# Calculated minimum optical phonon frequency, band gap and mean nearest-neighbour distance of crystals that contain sulfur

I run PBEsol calculations in VASP 6.6.1 for 13 crystals that contain sulfur, and the table shows the resulting minimum optical phonon frequency, band gap and mean nearest-neighbour distance.

\begin{tabular}{lrrrr}
\hline
crystal & structure & min. optical phonon at Γ (cm⁻¹) & band gap (eV) & mean nearest-neighbour distance (Å) \\
\hline
Sr3SO2 & P-3m1 & 84.73 & 2.11 & 2.668 \\
Hg4TeSe2S & P-42m & 12.39 & 0.00 & 2.629 \\
CdSnS3 & R32 & 47.15 & 0.00 & 2.557 \\
SrAgSF & P4/nmm & 37.14 & 1.22 & 2.554 \\
Mg2ZnS3 & P-3m1 & 100.28 & 1.53 & 2.552 \\
CsS3Cl & R3m & -105.57 & 1.74 & 2.526 \\
LiScS2 & P-6m2 & 125.78 & 0.96 & 2.498 \\
KNbS3 & Amm2 & 79.52 & 0.00 & 2.476 \\
Mg3ZnS4 & P-6m2 & 39.58 & 1.62 & 2.437 \\
PtSnS4 & P2/m & 52.05 & 0.00 & 2.408 \\
BeCd2S3 & P3m1 & 33.80 & 1.50 & 2.307 \\
AlGaS5 & I-4 & 110.48 & 2.04 & 2.306 \\
ZnCu2SiSe2S2 & C2 & 68.63 & 0.82 & 2.245 \\
\hline
\end{tabular}

Of all the crystals here, LiScS2 comes out with the highest minimum optical phonon frequency (125.78 cm⁻¹), while CsS3Cl has the lowest (-105.57 cm⁻¹). I see no clear relation between the minimum optical phonon frequency and the mean nearest-neighbour distance in this table. The negative values in the table mark imaginary frequencies, and an imaginary frequency shows that the structure isn't stable in this form.